## Crystals with the rock-salt structure, calculated minimum direct gaps

The table below lists minimum direct gaps for 8 crystals with the rock-salt structure, calculated with r2SCAN in VASP. Structural relaxation was done separately, with PBE, before these runs. Unlike the other columns, mean atomic mass follows from the formula alone.

```
crystal,mean atomic mass (u),minimum direct gap (eV)
AlN,20.49,6.1
KF,29.05,6.6
NaCl,29.22,5.8
InN,64.41,1.0
LaN,76.46,0.2
BaS,84.70,2.7
GeTe,100.11,0.2
TlF,111.69,2.6
```

Mean atomic mass and minimum direct gap tend to move in opposite directions: where mean atomic mass is higher, minimum direct gap is usually smaller. An exception: TlF has a mean atomic mass of 111.69 u against 76.46 u for LaN, so the higher value, but a minimum direct gap of 2.6 eV against 0.2 eV, which is larger.